Using GPAW, the density of states near the Fermi level and work function were calculated at the WC level for 8 films with (100) faces, and the values are summarised in the following table. The crystal structures used in these calculations had previously been relaxed with PBE.

<table>
<tr><th>crystal</th><th>crystal structure</th><th>film</th><th>DOS within 0.2 eV of the Fermi level (states/eV per atom)</th><th>work function (eV)</th></tr>
<tr><td>CoNiSiGe(100)</td><td>P2_1</td><td>4.6 Å</td><td>0.67</td><td>4.683</td></tr>
<tr><td>LiCoAs(100)</td><td>P4/nmm</td><td>9.4 Å</td><td>0.65</td><td>4.239</td></tr>
<tr><td>Rh3Ge2As(100)</td><td>–</td><td>9 Å, As at the surface</td><td>0.62</td><td>4.810</td></tr>
<tr><td>Rh3SiGe2(100)</td><td>–</td><td>9 Å, Si at the surface</td><td>0.61</td><td>4.924</td></tr>
<tr><td>AlWBi(100)</td><td>I4mm</td><td>8.8 Å</td><td>0.55</td><td>3.902</td></tr>
<tr><td>WSi2(100)</td><td>I4/mmm</td><td>9.7 Å</td><td>0.52</td><td>4.958</td></tr>
<tr><td>TiGe2(100)</td><td>Fddd</td><td>5.1 Å</td><td>0.51</td><td>4.719</td></tr>
<tr><td>InBi(100)</td><td>P4/nmm</td><td>9.9 Å</td><td>0.41</td><td>4.042</td></tr>
</table>

We find no evident correlation between the density of states near the Fermi level and the work function across these crystals. Of the crystals considered, WSi2(100) has the largest work function, at 4.958 eV, whereas AlWBi(100), at 3.902 eV, has the smallest. The mean work function is 4.855 eV for the 3 crystals that contain silicon and 4.342 eV for those that do not.